**Degree of spin polarisation near the Fermi level and net spin moment per atom of crystals of two elements**

We used the unnamed code with LDA to calculate the degree of spin polarisation near the Fermi level and net spin moment per atom of 6 crystals of two elements, and the table summarizes what came out. We took structures that had already been relaxed with PBEsol.

```
crystal	structure	degree of spin polarisation (%)	net moment per atom (μB)
CrSb	NiAs type	20.03	1.3
CrAs	NiAs type	18.49	1.1
FePb	P2_13	64.66	1.0
FeSn	P2_13	69.49	0.6
FeGe	P2_13	48.79	0.5
TaCo2	cubic Laves	10.14	0.1
```

Of all the crystals listed, FeSn has the highest degree of spin polarisation near the Fermi level (69.49 %) and TaCo2 the lowest (10.14 %). We see no clear connection between the net spin moment per atom and the degree of spin polarisation near the Fermi level among these crystals.